Calculated values of mean nearest-neighbour distance and surface energy for 10 films that contain lead are collected in the table. All calculations used PET-MAD-S 1.6 and were run in UPET.

```
crystal          crystal structure    film  mean nearest-neighbour distance (Å)  surface energy (J/m²)
Pb4TeSe2S(001)                C2/m  14.2 Å                               2.8377                    0.4
PbSbAsO6(11-20)               P312   5.2 Å                               1.8534                    0.7
PbS(001)                 rock salt  14.8 Å                               2.8407                    0.3
CdPbTeS(11-20)                 R3m   4.3 Å                               2.6483                    0.1
Mg5Pb(10-10)                 P-62m  19.3 Å                               3.1545                    0.8
PtPb4(101)                  P4/nbm   8.9 Å                               2.8037                    0.5
MgPb(11-20)                   R-3m   8.9 Å                               3.0146                    0.5
BaPb(010)                     Cmcm  12.9 Å                               3.4227                    0.3
CaZrGa2Pb2(010)               Amm2   8.7 Å                               2.8623                    0.8
Pb2TeS(11-20)                 R-3m   6.7 Å                               2.8761                    0.5
```

The surface energy and the mean nearest-neighbour distance show no clear relation in this table. The smallest mean nearest-neighbour distance, 1.8534 Å, belongs to PbSbAsO6(11-20), and the largest, 3.4227 Å, to BaPb(010).